# Table of maximum zone-centre phonon frequency without LO shift, volume per atom and formation energy for crystals that contain titanium

Listed here are 19 crystals that contain titanium with their maximum zone-centre phonon frequency without LO shift, volume per atom and formation energy, as calculated with SevenNet-l3i5 in SevenNet 0.13.0.

| crystal | max. phonon at Γ, no LO shift (cm⁻¹) | volume per atom (Å³) | formation energy (eV/atom) |
|---|---|---|---|
| TiAlSb2 (P-4m2) | 250.36 | 30.948 | −0.027 |
| TiW6 (C2/m) | 220.24 | 16.245 | −0.030 |
| HfTiNb3Ru5 (Pm) | 202.68 | 16.042 | −0.413 |
| TiNbAl5Co (P4/mmm) | 348.40 | 15.274 | −0.342 |
| Ti3Al4Ni2 (C222) | 344.49 | 15.158 | −0.294 |
| TiTaSi3Ge (C2) | 412.64 | 14.880 | −0.468 |
| ZrTiSn2O6 (R3m) | 744.86 | 14.151 | −2.328 |
| KLaTiO4 (I4mm) | 603.74 | 13.856 | −2.923 |
| HfTiPb2O6 (Fm-3m) | 802.34 | 13.378 | −2.417 |
| Ti2SnPb3O9 (P4/mmm) | 728.50 | 13.036 | −1.971 |
| TiGaCu6 (P4/mmm) | 241.58 | 12.827 | −0.067 |
| Ti3GeSnC3 (P4/mmm) | 531.45 | 12.812 | 0.112 |
| TiCoNiIr (Pmmm) | 240.98 | 12.786 | −0.475 |
| BaSr2Ti3O9 (P-3m1) | 764.49 | 12.561 | −3.119 |
| TiC2O6 (C222) | 1261.01 | 11.419 | −1.524 |
| ScTiO3 (R-3c) | 523.80 | 11.099 | −3.051 |
| ZrHfTi2N4 (Pmmm) | 572.86 | 10.950 | −1.713 |
| HfTi2SiO8 (Pmmm) | 862.74 | 10.675 | −2.917 |
| TiVCN (P4/mmm) | 628.71 | 9.355 | −1.032 |

I find the highest formation energy for Ti3GeSnC3 and the lowest for BaSr2Ti3O9, at 0.112 eV/atom and −3.119 eV/atom respectively. On the whole, the formation energy is lower where the maximum zone-centre phonon frequency without LO shift is higher. Ti3GeSnC3 has a higher maximum zone-centre phonon frequency without LO shift than TiCoNiIr (531.45 cm⁻¹ against 240.98 cm⁻¹), yet its formation energy is higher: 0.112 eV/atom against −0.475 eV/atom. The 8 crystals that contain oxygen have a mean formation energy of −2.531 eV/atom. The others average −0.432 eV/atom. Compare Ti3GeSnC3 and ScTiO3: similar maximum zone-centre phonon frequency without LO shift, 531.45 cm⁻¹ and 523.80 cm⁻¹, but distinctly different formation energy, 0.112 eV/atom and −3.051 eV/atom.